Calculated density and volume per atom of crystals of space group P3m1

The table below lists the density and volume per atom of 13 crystals of space group P3m1, as calculated with r2SCAN in VASP 6.6.1. It should be kept in mind that the mean atomic mass is determined by the formula, not by the calculations.

| crystal | mean atomic mass (u) | density (g/cm³) | volume per atom (Å³) |
|---|---|---|---|
| Al5BSb6 | 73 | 4.4 | 27.738 |
| Mg2ZnAs2 | 53 | 4.4 | 19.960 |
| ZnCu3S4 | 48 | 4.5 | 17.820 |
| Zn2SeS | 60 | 4.8 | 21.120 |
| MgZn5O6 | 37 | 5.2 | 11.861 |
| GaBAsN | 42 | 5.5 | 12.785 |
| GaInSbAs | 95 | 5.5 | 28.706 |
| Ga3AsN4 | 43 | 5.6 | 12.542 |
| LaTiO3 | 47 | 5.9 | 13.241 |
| NbVN2 | 43 | 6.0 | 11.986 |
| BeHg2SeS2 | 92 | 6.7 | 22.947 |
| Ti3Ta2Nb3C4 | 69 | 8.4 | 13.641 |
| AgPtRu2 | 126 | 14.1 | 14.860 |

At the extremes of the table are GaInSbAs, whose volume per atom of 28.706 Å³ is the largest volume per atom listed, and MgZn5O6, whose volume per atom of 11.861 Å³ is the smallest volume per atom. As a rule, though with some exceptions, the crystals with a higher mean atomic mass are also those with a larger volume per atom. AgPtRu2 departs from this trend. Its mean atomic mass is higher than that of Al5BSb6 (126 u against 73 u), yet its volume per atom is smaller (14.860 Å³ against 27.738 Å³). A similar exception is presented by Ti3Ta2Nb3C4 and Mg2ZnAs2. Of the two, Ti3Ta2Nb3C4 has the higher mean atomic mass (69 u and 53 u, respectively), while its volume per atom of 13.641 Å³ is nonetheless smaller than the value of 19.960 Å³ obtained for Mg2ZnAs2.

A calculation of this type says nothing about whether a given crystal can be made, and some of those listed here exist only on paper.